So far, 17 crystals with the rock-salt structure have been calculated with PBE in FLEUR, and their densities of states near the Fermi level are listed in the table. Before these calculations, all structures were relaxed with PBEsol. Unlike the other columns, the mean atomic mass comes from the formula and not from the calculations.

```
crystal  mean atomic mass (u)  DOS within 0.2 eV of the Fermi level (states/eV per atom)
ScS                     38.51                                                       0.51
TaAs                   127.94                                                       0.76
LuTe                   151.28                                                       0.54
GaTe                    98.66                                                       0.38
SnSb                   120.23                                                       0.43
TiSi                    37.98                                                       0.29
MnTe                    91.27                                                       0.74
LaBi                   173.94                                                       0.15
InSb                   118.29                                                       0.63
ZrO                     53.61                                                       0.49
GaAs                    72.32                                                       0.55
AlAs                    50.95                                                       0.40
MoN                     54.98                                                       0.82
GeSb                    97.19                                                       0.49
CuSe                    71.26                                                       0.49
CdTe                   120.00                                                       0.42
TaGe                   126.79                                                       0.60
```

No clear connection between mean atomic mass and density of states near the Fermi level appears in these results. Ranked by density of states near the Fermi level, MoN stands at the top with 0.82 states/eV per atom and LaBi at the bottom with 0.15 states/eV per atom.